We calculated the density and volume per atom of 12 crystals of space group Fm-3m that contain oxygen with PET-MAD-S 1.6 in UPET. The results are collected in the table. Unlike the other columns, the mean atomic mass requires no calculation beyond the formula.

```
crystal    density (g/cm³)  volume per atom (Å³)  mean atomic mass (u)
Ca2ZrTiO6             4.16                  12.6                    32
BaCaTi2O6             5.06                  12.1                    37
NaLaZr2O6             5.24                  14.0                    44
BaSrTi2O6             5.60                  12.4                    42
WMoO6                 5.72                  13.6                    47
BaSrZr2O6             5.75                  14.5                    50
MgZn7O8               6.56                   9.7                    38
Sr2TaAlO6             6.74                  11.8                    48
Ba2ZrHfO6             7.23                  14.7                    64
BaSrHf2O6             7.89                  14.3                    68
TaPb2SbO6             9.18                  14.7                    81
TaAuPb2O6            10.61                  13.9                    89
```

In general, the mean atomic mass is higher where the volume per atom is larger. Ca2ZrTiO6 does not follow this tendency: its volume per atom is larger than that of Sr2TaAlO6 (12.6 Å³ compared with 11.8 Å³), yet its mean atomic mass is lower (32 u compared with 48 u). Along BaSrTi2O6 12.4 Å³, BaSrZr2O6 14.5 Å³, BaSrHf2O6 14.3 Å³, where a single element moves down its group, the volume per atom goes up at some steps and down at others.